Using UPET 0.3.1 with PET-OMAD-S, we computed the formation energy, volume per atom and density of 9 crystals that contain aluminium. The results are listed in the table. The mean atomic mass in the table was not a result of the calculations but followed directly from the formula of each crystal.

| crystal | structure | formation energy (eV/atom) | mean atomic mass (u) | volume per atom (Å³) | density (g/cm³) |
|---|---|---|---|---|---|
| Mg7Al | P-6m2 | 0.02 | 24.64 | 21.465 | 1.9 |
| Al2BP3 | C222 | -0.36 | 26.28 | 17.161 | 2.5 |
| Al2CuAu | P-3m1 | -0.21 | 78.62 | 16.508 | 7.9 |
| Ti4Al3Cu | I4/mmm | -0.31 | 41.99 | 15.242 | 4.6 |
| TaAl7CuW2 | Cm | -0.16 | 72.82 | 14.841 | 8.1 |
| ScAl2InN4 | Cm | -1.09 | 33.72 | 12.594 | 4.4 |
| AlIn2BN4 | Cm | -0.33 | 40.43 | 11.467 | 5.9 |
| Sc5Al2N7 | C2/m | -1.82 | 26.91 | 10.378 | 4.3 |
| ScAl2BN4 | P3m1 | -1.17 | 20.72 | 10.252 | 3.4 |

When the crystals were compared, those with a larger volume per atom mostly also had a higher formation energy. This did not hold for Al2BP3 and TaAl7CuW2. The volume per atom of Al2BP3 was larger, 17.161 Å³ against 14.841 Å³, yet its formation energy was lower, -0.36 eV/atom against -0.16 eV/atom.